For this exercise we took 17 point defects in crystals that contain silicon and calculated their density of states near the Fermi level and change in volume per atom with r2SCAN, using the unnamed code. The results are in the table.

```
crystal,crystal structure,defect,DOS within 0.4 eV of the Fermi level (states/eV per atom),change in volume (%)
NbSi5C6,P3m1,16.7% B,0.05,1.95
Si2Ge3C,Imm2,16.7% Bi,0.15,7.42
TaSiC2,P3m1,"Ga-doped, cell of 32 atoms",0.18,1.13
Si3Ge5Pb2,I-4m2,10% P,0.18,-0.38
HfSi2,Cmcm,5% Ga,0.21,0.51
TaSiAs,P4/nmm,25% Zr,0.23,2.84
W3MoSi8,P2/m,12.5% In,0.23,5.75
Co2NiSi6,P-3m1,16.7% As,0.25,4.35
PtSi,Pnma,6.25% Pb,0.25,3.00
TaSi2,Fddd,25% Zr,0.28,2.80
BaSi2,CdI2 type,5.56% Na,0.29,-0.47
CoCuSi2,Pmc2_1,25% Pt,0.31,4.32
YSi2,I4_1/amd,"As-doped, cell of 30 atoms",0.41,1.19
Ta2Si,Ibam,"Ge-doped, −1% biaxial strain in the (100) plane, cell of 24 atoms",0.52,0.35
Ti3IrSi4,Pm,12.5% Bi,0.55,8.63
AlSi2O6,C222,"Ga-doped, cell of 36 atoms",0.62,0.72
TiMoSi,Ima2,12.5% Ta,0.69,0.73
```

We looked for a trend between the change in volume per atom and the density of states near the Fermi level and did not find one in this table. The change in volume per atom was largest for Ti3IrSi4 with 12.5% Bi at 8.63 % and smallest for BaSi2 with 5.56% Na at -0.47 %.